Calculated formation energy and density for crystals that contain magnesium

The table lists the formation energy and density of 11 crystals that contain magnesium, calculated with LDA in GPAW.

| crystal | structure | formation energy (eV/atom) | density (g/cm³) |
|---|---|---|---|
| Mg2Cu3Au | R-3m | −0.25 | 8.28 |
| MgZnHgS3 | P3m1 | −0.87 | 4.96 |
| MgCd2SeS2 | P3m1 | −0.89 | 4.48 |
| Mg2AlAgSe4 | I-42m | −0.91 | 4.27 |
| Mg2SiSnAs4 | I-4 | −0.29 | 4.16 |
| Mg2TiSnO6 | Pmm2 | −2.54 | 4.13 |
| SrMg2As2 | P-3m1 | −1.00 | 3.99 |
| Mg3SbAs | C2/m | −0.50 | 3.94 |
| MgBe3Ge4P8 | C2 | −0.26 | 3.39 |
| Mg4TeSeS2 | P3m1 | −1.25 | 3.05 |
| MgSiP2 | I-42d | −0.43 | 2.34 |

Of all entries, Mg2Cu3Au reaches the highest density (8.28 g/cm³) and MgSiP2 the lowest (2.34 g/cm³). No clear link between the formation energy and the density appears in these data.